Calculated densities: crystals that contain gallium

Calculated densities of 12 crystals that contain gallium are given below. Method: PBE. Program: SIESTA. Mean atomic mass is fixed by the formula and is not a calculated quantity.

| crystal | density (g/cm³) | mean atomic mass (u) |
|---|---|---|
| AlGaF6 (R-3) | 3.78 | 26.34 |
| LiGaO2 (P3m1) | 3.95 | 27.17 |
| Al3Ga2InP5N (Cm) | 3.48 | 42.01 |
| Y2ScGaN4 (P-42m) | 4.58 | 43.56 |
| AlGa2InP4 (C2) | 3.74 | 50.64 |
| NaGa4 (I4/mmm) | 4.76 | 60.38 |
| Ba2TaGaO6 (P4/mmm) | 7.49 | 62.13 |
| ZnAlGaSe4 (I-4) | 4.54 | 68.28 |
| GaAlSb2 (P3m1) | 4.63 | 85.06 |
| AlGa3Sb4 (P3m1) | 4.92 | 90.40 |
| Ga5Bi (R-3m) | 6.51 | 92.93 |
| Ga2Ru3Sb2 (C2/m) | 8.41 | 98.03 |

- The density of Ga2Ru3Sb2, 8.41 g/cm³, is the highest in the table. That of Al3Ga2InP5N, 3.48 g/cm³, is the lowest.
- The table shows a tendency toward a higher mean atomic mass in crystals with a higher density.
- Compare AlGaF6 and Al3Ga2InP5N: density 3.78 g/cm³ against 3.48 g/cm³, mean atomic mass 26.34 u against 42.01 u. Here the higher density comes with a mean atomic mass that is lower.
- Al3Ga2InP5N is less dense than AlGaF6 although its atoms are heavier. Its volume per atom is 20.031 Å³, against 11.561 Å³ for AlGaF6. Since density is mean atomic mass divided by volume per atom, this accounts for the difference.
- The same departure occurs for LiGaO2 relative to AlGa2InP4: with density at 3.95 g/cm³ against 3.74 g/cm³, the mean atomic mass of LiGaO2 is lower, at 27.17 u against 50.64 u.
- Larger volume per atom makes AlGa2InP4 less dense than LiGaO2: 22.504 Å³ against 11.412 Å³. This outweighs the heavier atoms of AlGa2InP4, since density is mean atomic mass over volume per atom.
- For Y2ScGaN4 and GaAlSb2, density is almost the same (4.58 g/cm³, 4.63 g/cm³), while mean atomic mass is clearly not (43.56 u, 85.06 u).
- Of the crystals listed, 6 contain aluminium. Their mean density is 4.18 g/cm³, against 5.95 g/cm³ for the others.

With PBE, calculated volumes are usually slightly too large and densities correspondingly slightly too low. Synthesizability is not addressed here. Some of the crystals are known only on paper.